Densities in crystals of space group R-3c that contain oxygen

Below you find the densities of 11 crystals of space group R-3c that contain oxygen. None of these values were measured. They were calculated with PET-OMat-S in UPET 0.3.1. One column is different from the others. The mean atomic mass comes from the formula, not from the calculations.

```
crystal  mean atomic mass (u)  density (g/cm³)
Al2O3                    20.4             3.87
MnBO3                    22.7             4.02
Mn2O3                    31.6             4.85
ScGaO3                   32.5             4.51
YAlO3                    32.8             5.25
Ga2O3                    37.5             6.16
YCrO3                    37.8             5.45
DyAlO3                   47.5             7.63
LaCoO3                   49.2             7.09
SrSnO3                   50.9             6.12
In2O3                    55.5             6.94
```

The mean atomic mass and the density tend to move together. Where the mean atomic mass is higher, the density is usually higher too. A few crystals may not follow this. Not every crystal follows this trend. Compare SrSnO3 with DyAlO3. SrSnO3 has the higher mean atomic mass of the two, 50.9 u against 47.5 u. Yet its density is lower, 6.12 g/cm³ against 7.63 g/cm³. At first this result may look odd. The atoms of SrSnO3 are heavier, but SrSnO3 is less dense than DyAlO3. The explanation is the volume per atom: 13.80 Å³ for SrSnO3 and 10.33 Å³ for DyAlO3. Density is mean atomic mass over volume per atom. So the extra room in SrSnO3 accounts for its lower density. Let us start with the density. DyAlO3 has the highest density in the table, at 7.63 g/cm³. Al2O3 has the lowest, at 3.87 g/cm³.